# Computed density of states near the Fermi level and maximum atomic spin moment of point defects in crystals that contain titanium

Below are calculated density of states near the Fermi level and maximum atomic spin moment for 9 point defects in crystals that contain titanium. The calculations used r2SCAN and ran in the unnamed code.

| crystal | crystal structure | defect | DOS within 0.4 eV of the Fermi level (states/eV per atom) | max. spin moment of an atom (μB) |
|---|---|---|---|---|
| TiPt3 | Cu3Au type | Mn-doped, cell of 32 atoms | 0.568 | 3.63 |
| Ti8C5 | R-3m | Mn-doped, cell of 26 atoms | 0.463 | 3.05 |
| Ti3NbAl2N2 | P3m1 | Mn-doped, cell of 32 atoms | 0.415 | 3.46 |
| Ti2O | CdI2 type | Mn-doped, cell of 27 atoms | 0.412 | 3.72 |
| TiRu | CsCl type | 25% Mn | 0.409 | 3.62 |
| TiTa2O6 | C2/m | 4.17% N | 0.324 | 0.90 |
| TiV3O8 | Cmmm | Cl-doped, cell of 24 atoms | 0.258 | 0.98 |
| TiCoF6 | Fm-3m | Co vacancy, cell of 31 atoms | 0.257 | 2.98 |
| NaTiO2 | R3m | Co-doped, cell of 28 atoms | 0.206 | 2.01 |

Sort the crystals by density of states near the Fermi level, and the maximum atomic spin moment mostly climbs along with it. The tendency does not hold for Mn-doped Ti8C5 and Mn-doped Ti2O. With 0.463 states/eV per atom against 0.412 states/eV per atom, Mn-doped Ti8C5 has the higher density of states near the Fermi level, but with 3.05 μB against 3.72 μB, its maximum atomic spin moment is smaller. By density of states near the Fermi level, Cl-doped TiV3O8 and the Co vacancy in TiCoF6 are almost twins, at 0.258 states/eV per atom and 0.257 states/eV per atom. By maximum atomic spin moment they are not. It is 0.98 μB for Cl-doped TiV3O8 and 2.98 μB for the Co vacancy in TiCoF6. 4 crystals in the table contain oxygen. Their mean maximum atomic spin moment is 1.90 μB. For the rest, it is 3.35 μB.